# Effective hole mass, lattice parameter c, volume per atom and band gap for a set of crystals of space group C2/c that contain nitrogen

We report calculated effective hole mass, lattice parameter c, volume per atom and band gap for 10 crystals of space group C2/c that contain nitrogen. Calculations used PBE in VASP 6.6.1.

| crystal | hole mass (mₑ) | c (Å) | volume per atom (Å³) | band gap (eV) |
|---|---|---|---|---|
| Mg3Sc2N4 | 0.5 | 6.41 | 12.8 | 1.80 |
| Ca3Sc2N4 | 1.6 | 6.17 | 15.9 | 2.27 |
| Ca3In2N4 | 0.4 | 6.01 | 16.1 | 0.84 |
| ScInN2 | 0.7 | 5.65 | 12.3 | 1.55 |
| Mg3Ga2N4 | 0.4 | 5.64 | 11.7 | 1.39 |
| YScAlN3 | 0.4 | 5.62 | 11.8 | 0.59 |
| Ca3Ga2N4 | 0.5 | 5.62 | 14.0 | 1.92 |
| Ca3Al2N4 | 0.8 | 5.54 | 13.6 | 2.54 |
| ScAlInN3 | 0.6 | 5.49 | 11.1 | 2.00 |
| Sc2AlN3 | 0.4 | 5.36 | 10.6 | 0.56 |

Ca3Al2N4 has the largest band gap in the table (2.54 eV), and Sc2AlN3 has the smallest band gap (0.56 eV). The data show a general trend of band gap rising with effective hole mass. Compared with Ca3Ga2N4, ScInN2 has a larger effective hole mass (0.7 mₑ against 0.5 mₑ), while its band gap is smaller (1.55 eV against 1.92 eV).